# Computed maximum gap near the Fermi level, change in volume per atom, maximum atomic spin moment and distance to the site's neighbours of point defects in crystals that contain cadmium

The data cover 12 point defects in crystals that contain cadmium. For each one the table gives the maximum gap near the Fermi level, change in volume per atom, maximum atomic spin moment and distance to the site's neighbours. We calculated them with r2SCAN, using the unnamed code.

```json
[
  {"crystal": "CdSiN2", "crystal structure": "Pna2_1", "defect": "C-doped, cell of 32 atoms", "max. gap near the Fermi level (eV)": 1.0, "change in volume (%)": 1.0, "max. spin moment of an atom (μB)": 0.369, "mean distance to neighbours (Å)": 1.8400},
  {"crystal": "CdSe", "crystal structure": "wurtzite", "defect": "Pd-doped, cell of 36 atoms", "max. gap near the Fermi level (eV)": 0.2, "change in volume (%)": -0.9, "max. spin moment of an atom (μB)": 0.869, "mean distance to neighbours (Å)": 2.5339},
  {"crystal": "CdPtF6", "crystal structure": "R-3", "defect": "In-doped, cell of 32 atoms", "max. gap near the Fermi level (eV)": 1.5, "change in volume (%)": 0.7, "max. spin moment of an atom (μB)": 0.177, "mean distance to neighbours (Å)": 2.0988},
  {"crystal": "CdTe", "crystal structure": "P3_121", "defect": "V-doped, cell of 24 atoms", "max. gap near the Fermi level (eV)": 0.8, "change in volume (%)": -2.9, "max. spin moment of an atom (μB)": 2.760, "mean distance to neighbours (Å)": 2.8978},
  {"crystal": "CdS", "crystal structure": "wurtzite", "defect": "12.5% Ti", "max. gap near the Fermi level (eV)": 2.0, "change in volume (%)": -0.9, "max. spin moment of an atom (μB)": 1.497, "mean distance to neighbours (Å)": 2.4726},
  {"crystal": "Mg2Cd2Te3Se", "crystal structure": "C2", "defect": "Bi-doped, cell of 32 atoms", "max. gap near the Fermi level (eV)": 0.7, "change in volume (%)": 1.5, "max. spin moment of an atom (μB)": 0.301, "mean distance to neighbours (Å)": 3.1035},
  {"crystal": "CdAg2SiS4", "crystal structure": "Pmn2_1", "defect": "Sb-doped, cell of 32 atoms", "max. gap near the Fermi level (eV)": 0.7, "change in volume (%)": 2.8, "max. spin moment of an atom (μB)": 0.227, "mean distance to neighbours (Å)": 2.4958},
  {"crystal": "ZnCd6Se3S4", "crystal structure": "R3m", "defect": "Sb-doped, cell of 42 atoms", "max. gap near the Fermi level (eV)": 0.5, "change in volume (%)": 1.6, "max. spin moment of an atom (μB)": 0.304, "mean distance to neighbours (Å)": 2.7638},
  {"crystal": "Cd2SiGeO6", "crystal structure": "R3", "defect": "Bi-doped, cell of 40 atoms", "max. gap near the Fermi level (eV)": 1.0, "change in volume (%)": 5.0, "max. spin moment of an atom (μB)": 0.136, "mean distance to neighbours (Å)": 2.1928},
  {"crystal": "CdCu2GeS4", "crystal structure": "Pmn2_1", "defect": "Br-doped, cell of 32 atoms", "max. gap near the Fermi level (eV)": 0.2, "change in volume (%)": 2.4, "max. spin moment of an atom (μB)": 0.205, "mean distance to neighbours (Å)": 2.6606},
  {"crystal": "AlCd2AgTe4", "crystal structure": "Amm2", "defect": "12.5% Fe", "max. gap near the Fermi level (eV)": 0.4, "change in volume (%)": -1.3, "max. spin moment of an atom (μB)": 3.388, "mean distance to neighbours (Å)": 2.6759},
  {"crystal": "CdGeP2", "crystal structure": "I-42d", "defect": "V-doped, cell of 32 atoms", "max. gap near the Fermi level (eV)": 0.3, "change in volume (%)": -0.1, "max. spin moment of an atom (μB)": 1.043, "mean distance to neighbours (Å)": 2.3065}
]
```

Among these crystals, the change in volume per atom of Bi-doped Cd2SiGeO6 is largest, at 5.0 %. The change in volume per atom of V-doped CdTe is smallest, at -2.9 %. The table shows a trend. Where the change in volume per atom is larger, the maximum atomic spin moment is mostly smaller. Compare Sb-doped ZnCd6Se3S4 and In-doped CdPtF6. Sb-doped ZnCd6Se3S4 has the larger change in volume per atom, 1.6 % against 0.7 %. But its maximum atomic spin moment is larger, 0.304 μB against 0.177 μB.